Calculated values of the density and volume per atom for 9 crystals of space group Imm2 are summarized below. The calculations used SevenNet-l3i5 as implemented in SevenNet. The column for the mean atomic mass is derived from the formula rather than from the calculations.

| crystal | density (g/cm³) | volume per atom (Å³) | mean atomic mass (u) |
|---|---|---|---|
| MgSc2ZnAl2O8 | 3.9 | 11.00 | 25.8 |
| NbSi2C3 | 4.4 | 11.57 | 30.9 |
| YSc2AlInN5 | 5.4 | 11.98 | 39.1 |
| HfAl2PbO6 | 8.3 | 10.76 | 53.6 |
| ZrHfNb2MoN5 | 9.1 | 11.29 | 62.2 |
| TaAl3 | 6.6 | 16.43 | 65.5 |
| SrAl2In2 | 4.8 | 25.85 | 74.2 |
| Al4GaSb5 | 4.3 | 30.16 | 78.6 |
| GeSn | 5.4 | 29.28 | 95.7 |

Among these crystals, Al4GaSb5 has the largest volume per atom, 30.16 Å³, and HfAl2PbO6 the smallest, 10.76 Å³. In general, the mean atomic mass is higher where the volume per atom is larger, with some exceptions. Compared with HfAl2PbO6, NbSi2C3 has a larger volume per atom (11.57 Å³ versus 10.76 Å³) but a mean atomic mass that is lower (30.9 u versus 53.6 u), contrary to the general tendency.